### Computed values of band gaps for crystals that contain lead

For this report I calculated the band gaps of 7 crystals that contain lead with r2SCAN, using VASP, and the results are collected in the table. I did not calculate the mean atomic mass, since it can be worked out from the chemical formula alone.

```
crystal,structure,mean atomic mass (u),band gap (eV)
PbTe,rock salt,167.4,1.1
PbP3,P6_3/mmc,75.0,0.0
PbP2,Pnnm,89.7,0.0
PbTe,I4/mmm,167.4,1.1
PbS,WC type,119.6,0.2
PbS,P1,119.6,1.4
PbO,Amm2,111.6,0.3
```

In general I found that a higher mean atomic mass goes together with a larger band gap, but not in every case. For PbTe (rock salt) and PbS (P1), the relation is reversed. The mean atomic mass of PbTe (rock salt) is higher (167.4 u against 119.6 u), but its band gap is smaller (1.1 eV against 1.4 eV).